The table gives calculated formation energy and lattice parameter a for 11 crystals with the cubic perovskite structure. The calculations were done in VASP at the PBEsol level. Unlike the other columns, the mean atomic mass is taken from the formula and not from the calculations.

```
crystal,formation energy (eV/atom),mean atomic mass (u),a (Å)
GdTiO3,-3.2101,51,3.863
LiWO3,-2.1305,48,3.866
ScPbO3,-2.0132,60,4.093
VPbO3,-1.9906,61,3.848
VClF3,-1.8720,29,3.919
MgMnO3,-1.7891,25,3.668
BaTiS3,-1.6877,56,4.766
CsSnBr3,-1.3623,98,5.753
VPbS3,-0.4978,71,4.598
VPbSe3,-0.2758,99,4.855
YGaRh3,-0.1150,93,4.509
```

The lattice parameter a ranges from 3.668 Å for MgMnO3 up to 5.753 Å for CsSnBr3. In general, the mean atomic mass and the lattice parameter a go up together, although not in every case.

This does not hold for VPbO3 and VClF3, though: the mean atomic mass of VPbO3 is higher (61 u compared with 29 u), yet its lattice parameter a is smaller than that of VClF3 (3.848 Å compared with 3.919 Å). The lattice parameter a rises steadily along VPbO3 3.848 Å, VPbS3 4.598 Å, VPbSe3 4.855 Å, where one element moves down its group of the periodic table. For the 5 crystals in the table that contain oxygen, the mean lattice parameter a comes to 3.868 Å. For all the others it is 4.733 Å.